# Calculated density, lattice parameter a and formation energy for crystals of space group Pm that contain silver

The density, lattice parameter a and formation energy shown for the following 6 crystals of space group Pm that contain silver were obtained by calculation, with PBE as the method and Quantum ESPRESSO as the code.

| crystal | density (g/cm³) | a (Å) | formation energy (eV/atom) |
|---|---|---|---|
| NiAg5Sn2 | 9.58 | 5.0813 | 0.03 |
| CuAg5Sn2 | 9.44 | 5.1332 | 0.01 |
| AlCuAg4 | 8.79 | 4.8331 | 0.00 |
| AlCu4Ag | 8.03 | 4.4152 | -0.04 |
| Ag2H2SO | 4.73 | 4.4782 | -0.25 |
| LiAgCO3 | 3.86 | 3.3081 | -1.26 |

The lattice parameter a is largest for CuAg5Sn2 and smallest for LiAgCO3, with values of 5.1332 Å and 3.3081 Å. Crystals with a higher formation energy tend to have a larger lattice parameter a as well. Compare NiAg5Sn2 with CuAg5Sn2: the formation energy is 0.03 eV/atom for NiAg5Sn2 and 0.01 eV/atom for CuAg5Sn2, so NiAg5Sn2 has the higher formation energy. Its lattice parameter a, however, is smaller, 5.0813 Å against 5.1332 Å. With PBE, calculated volumes usually come out a little large, so densities come out a little low.